### Crystals of space group Pm that contain nitrogen compared by mean nearest-neighbour distance and lattice parameter b

Here are 14 crystals of space group Pm that contain nitrogen with their mean nearest-neighbour distance and lattice parameter b, all calculated with LDA in CP2K.

\begin{tabular}{lrr}
\hline
crystal & mean nearest-neighbour distance (Å) & b (Å) \\
\hline
GaInB2N4 & 1.6115 & 2.7434 \\
ScAlB2N4 & 1.6419 & 2.8443 \\
MgZn2Al2Si3N8 & 1.7943 & 3.0278 \\
SiGe4SnN8 & 1.8013 & 3.0724 \\
Ge5SnN8 & 1.8255 & 3.0981 \\
Zr3Si2GeN8 & 1.8299 & 3.1656 \\
GaAlN2 & 1.8898 & 3.1231 \\
Al2Ga2PN3 & 1.9496 & 3.2915 \\
YAlGa3In3N8 & 1.9856 & 3.3495 \\
AlIn3N4 & 2.0079 & 3.3911 \\
Y2GaInN4 & 2.0680 & 3.5907 \\
Al6As4PN & 2.2356 & 3.7995 \\
Ga6As4PN & 2.2528 & 3.8203 \\
In6As4PN & 2.4461 & 4.1119 \\
\hline
\end{tabular}

As a rule, though not a strict one, a crystal with a larger lattice parameter b also has a larger mean nearest-neighbour distance. Compare Zr3Si2GeN8 with GaAlN2. The lattice parameter b is 3.1656 Å for Zr3Si2GeN8 and 3.1231 Å for GaAlN2. The mean nearest-neighbour distance is 1.8299 Å and 1.8898 Å. So Zr3Si2GeN8 has the larger lattice parameter b and yet the smaller mean nearest-neighbour distance.